## Calculated longitudinal speed of sound, elastic constant C13, transverse speed of sound and Poisson's ratio of crystals of space group R-3m

Using PBEsol in the unnamed plane-wave code, we obtained the longitudinal speed of sound, elastic constant C13, transverse speed of sound and Poisson's ratio of 14 crystals of space group R-3m. The table shows them.

| crystal | longitudinal speed of sound (km/s) | C13 (GPa) | transverse speed of sound (km/s) | Poisson's ratio |
|---|---|---|---|---|
| AgSnBi | 2.715 | 35.3 | 1.31 | 0.3489 |
| LiAsSe2 | 4.273 | 25.3 | 2.54 | 0.2270 |
| ZrW3C4 | 6.697 | 258.0 | 3.75 | 0.2712 |
| Ti3Co4Pt | 5.669 | 143.5 | 2.64 | 0.3610 |
| Cs2Ge2O3 | 3.447 | 4.7 | 2.10 | 0.2040 |
| La2Mg17 | 5.584 | 16.6 | 3.40 | 0.2049 |
| ScZrN2 | 8.912 | 133.1 | 5.42 | 0.2067 |
| Rb4PdPt | 2.178 | 9.9 | 1.16 | 0.3010 |
| In2AsP | 4.309 | 62.5 | 2.23 | 0.3174 |
| LiNiO2 | 6.163 | 70.0 | 2.74 | 0.3769 |
| HfZn3Ga3 | 4.435 | 39.5 | 2.53 | 0.2594 |
| BaHgO2 | 3.221 | 45.0 | 1.35 | 0.3929 |
| MgSn3C4N8 | 5.177 | 60.2 | 2.53 | 0.3426 |
| NaCoO2 | 7.347 | 76.7 | 4.27 | 0.2454 |

The elastic constant C13 is highest for ZrW3C4, at 258.0 GPa, and lowest for Cs2Ge2O3, at 4.7 GPa. Crystals with a higher elastic constant C13 tend to have a higher longitudinal speed of sound. Compare BaHgO2 with La2Mg17. The elastic constant C13 of BaHgO2 is higher, at 45.0 GPa against 16.6 GPa. But its longitudinal speed of sound is lower, at 3.221 km/s against 5.584 km/s.